The table below lists the elastic constant C33, Poisson's ratio and mean nearest-neighbour distance of 13 crystals of four elements, all calculated with PET-OMAD-S in UPET.

```
crystal	structure	C33 (GPa)	Poisson's ratio	mean nearest-neighbour distance (Å)
ZrMoCN	P4/mmm	454.3	0.271	2.2040
Zn2Cd2TeSe3	R3m	91.5	0.340	2.5129
Al5InAsP5	R3	150.4	0.290	2.3864
Li2NbSbO6	R-3	247.8	0.247	1.9683
MgZr2N3Cl	P4/mmm	393.2	0.258	2.2138
InTlSeS	P4/mmm	86.5	0.378	2.8585
GaIn4SbAs4	R3m	100.2	0.287	2.6023
Zn2InAgSe4	I-42m	76.5	0.335	2.4911
TiTaVC2	R3m	372.0	0.263	2.0997
CsKMgTe2	P-4m2	37.5	0.341	3.1757
HfRuWC	P-6m2	466.9	0.321	2.3058
TiMo3CN3	P3m1	676.1	0.243	2.1400
Mg2AlAgSe4	I-42m	63.2	0.359	2.4685
```

Of the crystals in the table, CsKMgTe2 has the largest mean nearest-neighbour distance, at 3.1757 Å, and Li2NbSbO6 has the smallest, at 1.9683 Å. As a rule, crystals with a higher Poisson's ratio also have a larger mean nearest-neighbour distance, though there are exceptions. Compared with GaIn4SbAs4, Mg2AlAgSe4 has the higher Poisson's ratio (0.359 against 0.287), yet its mean nearest-neighbour distance of 2.4685 Å is smaller than the 2.6023 Å of GaIn4SbAs4. The Poisson's ratio of Zn2Cd2TeSe3 is 0.340, very close to the 0.341 of CsKMgTe2. Their mean nearest-neighbour distance, on the other hand, is quite different, at 2.5129 Å and 3.1757 Å.